### Density of states near the Fermi level and maximum atomic spin moment of crystals of space group P-3m1

We start with a table of 6 crystals of space group P-3m1. Its columns show the density of states near the Fermi level and maximum atomic spin moment, each calculated with Quantum ESPRESSO 7.5 at the r2SCAN level. These calculations start from crystal structures that had been relaxed with another method, namely PBE.

| crystal | DOS within 0.2 eV of the Fermi level (states/eV per atom) | max. spin moment of an atom (μB) |
|---|---|---|
| Ba2ZrVS6 | 0.252 | 0.001 |
| FeCo5 | 0.676 | 2.969 |
| Na2CoNiO4 | 0.786 | 2.641 |
| CoRu | 0.971 | 1.974 |
| FePt5 | 1.049 | 3.407 |
| FeNi5 | 1.160 | 3.056 |

The largest maximum atomic spin moment in this table is that of FePt5, 3.407 μB, while the smallest is that of Ba2ZrVS6, 0.001 μB. As a rule, crystals with a larger maximum atomic spin moment also have a higher density of states near the Fermi level, though there are exceptions. Compare FeCo5 with CoRu. Although FeCo5 has the larger maximum atomic spin moment of the two (2.969 μB and 1.974 μB), its density of states near the Fermi level of 0.676 states/eV per atom is lower than the 0.971 states/eV per atom of CoRu. The mean maximum atomic spin moment is 3.144 μB for the 3 crystals that contain iron, and 1.539 μB for those that do not.